### Crystals that contain oxygen: mean nearest-neighbour distance, minimum direct gap and density

Below are the mean nearest-neighbour distance, minimum direct gap and density of 11 crystals that contain oxygen. The calculations used r2SCAN+D3(BJ)-ATM as implemented in the unnamed plane-wave code.

| crystal | structure | mean nearest-neighbour distance (Å) | minimum direct gap (eV) | density (g/cm³) |
|---|---|---|---|---|
| MgZn2Cd3O6 | P31m | 2.013 | 0.77 | 5.888 |
| Mg2Zn2CdO5 | Imm2 | 1.990 | 1.34 | 4.932 |
| SrCdO2 | P4/mmm | 2.450 | 0.94 | 6.450 |
| HfTiO4 | C2/m | 1.944 | 3.43 | 6.318 |
| CaTiO3 | P4mm | 1.979 | 3.29 | 3.894 |
| Ba2ZrO4 | I4/mmm | 2.251 | 3.78 | 6.061 |
| CdGeO3 | R-3 | 1.945 | 2.54 | 6.878 |
| InGaZnO4 | R3m | 1.977 | 1.79 | 6.431 |
| LiAgO | I4/mmm | 1.964 | 2.10 | 5.576 |
| ThGeO4 | I4_1/a | 1.871 | 4.91 | 8.031 |
| MgZnH4O4 | C2/m | 1.187 | 4.05 | 3.308 |

Of all entries, ThGeO4 has the largest minimum direct gap (4.91 eV) and MgZn2Cd3O6 the smallest minimum direct gap (0.77 eV). There is a tendency for the mean nearest-neighbour distance to be smaller when the minimum direct gap is larger. Ba2ZrO4 and InGaZnO4 go against this tendency. Ba2ZrO4 has the larger minimum direct gap (3.78 eV against 1.79 eV), yet its mean nearest-neighbour distance is larger: 2.251 Å against 1.977 Å. For the 4 entries that contain cadmium, the mean minimum direct gap comes to 1.40 eV. The other entries average 3.34 eV.